Calculated maximum atomic spin moment and gap between filled and empty levels for point defects in crystals that contain oxygen

For 7 point defects in crystals that contain oxygen, the maximum atomic spin moment and gap between filled and empty levels were computed at the HSE06@PBE level with GPAW 26.7.0. The values are given in the table. All calculations used structures previously relaxed with PBEsol.

\begin{tabular}{lrrrr}
\hline
crystal & crystal structure & defect & max. spin moment of an atom (μB) & gap between filled and empty levels (eV) \\
\hline
YAlO3 & Imma & Zr-doped, cell of 40 atoms & 0.55 & 1.26 \\
GeO2 & P3\_221 & F interstitial, cell of 28 atoms & 0.37 & 2.56 \\
SiO2 & P1 & P-doped, cell of 24 atoms & 0.31 & 2.77 \\
SrLaGaO4 & Imm2 & Ga-on-Sr antisite, −1.5\% biaxial strain in the (100) plane, cell of 35 atoms & 0.30 & 1.57 \\
LaYTa2O8 & C2 & Ta vacancy (site 2 of 2), cell of 23 atoms & 0.27 & 1.87 \\
Zn2Al3InO8 & Cm & N-doped, cell of 28 atoms & 0.22 & 1.28 \\
SiGeO4 & I-4 & Sb-doped, cell of 30 atoms & 0.21 & 1.87 \\
\hline
\end{tabular}

We found no systematic connection between the maximum atomic spin moment and the gap between filled and empty levels here.